A computational survey of density of states near the Fermi level and lattice parameter c in crystals of the NiAs type

Here I report calculated density of states near the Fermi level and lattice parameter c for 6 crystals of the NiAs type. All values come from rVV10 calculations carried out in VASP.

| crystal | DOS within 0.2 eV of the Fermi level (states/eV per atom) | c (Å) |
|---|---|---|
| GeSe | 0.109 | 7.0256 |
| GeS | 0.082 | 6.7834 |
| TiSn | 0.646 | 6.7399 |
| PdSn | 0.539 | 5.6653 |
| NbN | 0.205 | 5.6383 |
| CoSn | 1.021 | 5.3071 |

In terms of lattice parameter c, GeSe (7.0256 Å) and CoSn (5.3071 Å) mark the two ends of the set. I observe a tendency for the density of states near the Fermi level to decrease as the lattice parameter c increases, with some exceptions. Compare TiSn and NbN. The lattice parameter c of TiSn is larger (6.7399 Å against 5.6383 Å), but its density of states near the Fermi level is higher (0.646 states/eV per atom against 0.205 states/eV per atom), contrary to the tendency.